The volume per atom and density below are computed values. We got them with LDA in VASP 6.6.1, for 17 crystals that contain aluminium. The mean atomic mass is here for reference. It's fixed by the formula, not computed.

| crystal | structure | mean atomic mass (u) | volume per atom (Å³) | density (g/cm³) |
|---|---|---|---|---|
| AlIn6Sb3As4 | Imm2 | 99 | 29.32 | 5.587 |
| Al5SbAs2P2 | I-4m2 | 47 | 22.64 | 3.435 |
| AlSb | I-4m2 | 74 | 22.44 | 5.504 |
| Ga3AlAs4 | P-43m | 67 | 22.21 | 5.008 |
| CsYAl8 | C2/m | 44 | 21.35 | 3.404 |
| AlGa2InP4 | Amm2 | 51 | 21.01 | 4.003 |
| Y3AlN | Pm-3m | 62 | 20.59 | 4.964 |
| AlGa4P5 | R3m | 46 | 19.74 | 3.876 |
| AlAs | NiAs type | 51 | 17.75 | 4.767 |
| Al3Ag5 | C2 | 78 | 15.64 | 8.232 |
| Al6AsP2N3 | P31m | 28 | 14.98 | 3.147 |
| Nb2Al3Ni | P6_3/mmc | 54 | 14.29 | 6.302 |
| Al4Ga4P3N5 | I-42m | 34 | 13.55 | 4.210 |
| Al3Ni2Rh | P4/mmm | 50 | 11.95 | 6.974 |
| TiAlBi2O6 | I4/m | 59 | 11.10 | 8.809 |
| Al2WMoN4 | P3m1 | 49 | 10.86 | 7.450 |
| YSc2AlO6 | R3 | 30 | 10.83 | 4.628 |

Put the density next to the mean atomic mass. Mostly, when one goes up, so does the other. The trend isn't perfect. Compare Al2WMoN4 with Y3AlN. Density: 7.450 g/cm³ and 4.964 g/cm³. Mean atomic mass: 49 u and 62 u. So Al2WMoN4 has the higher density, but its mean atomic mass is lower. Y3AlN has heavier atoms than Al2WMoN4. Still, Y3AlN is the less dense one. That is because its atoms take up more room: 20.59 Å³ per atom against 10.86 Å³. The volume difference is the whole story here.